**Bulk modulus, Debye temperature and Young's modulus for crystals of space group C2 that contain oxygen**

Here we look at 8 crystals of space group C2 that contain oxygen. For each one, the table gives the bulk modulus, Debye temperature and Young's modulus, calculated with MACE-MPA-0 using MACE.

| crystal | bulk modulus (GPa) | elastic Debye temperature (K) | Young's modulus (GPa) |
|---|---|---|---|
| SrAg4PbO4 | 35 | 159.4 | 30 |
| BaZn3Pb2O6 | 79 | 236.8 | 62 |
| ZrSi2GeO8 | 15 | 308.7 | 37 |
| MgZn2CdO4 | 97 | 326.1 | 74 |
| LiAl4Ag3O8 | 95 | 390.5 | 91 |
| Sc2B2S5O | 68 | 407.5 | 73 |
| Al3AsP2O12 | 24 | 447.7 | 63 |
| Li4ZrTiO6 | 114 | 677.0 | 178 |

The Young's modulus runs from 30 GPa for SrAg4PbO4 up to 178 GPa for Li4ZrTiO6. There is a tendency here: a higher bulk modulus usually goes along with a higher Young's modulus. SrAg4PbO4 and ZrSi2GeO8 go against this. With 35 GPa, SrAg4PbO4 has the higher bulk modulus (for ZrSi2GeO8 it is 15 GPa), but the Young's modulus of SrAg4PbO4, 30 GPa, is lower than that of ZrSi2GeO8, 37 GPa.